We calculate the lattice parameter a and formation energy of 6 crystals of space group P6_3/mmc that contain platinum with LDA, using VASP, and collect the results in the table below.

```
crystal,a (Å),formation energy (eV/atom)
Nb2Al3Pt,5.15,-0.698
Al3Pt,4.36,-0.513
BaPtAs,4.27,-0.977
Mg2PtSi,4.25,-0.669
SrPtAs,4.22,-1.032
PtSe2,3.55,-0.018
```

The lattice parameter a ranges from 3.55 Å for PtSe2 to 5.15 Å for Nb2Al3Pt. Across the table, formation energy and lattice parameter a vary without a clear pattern between them.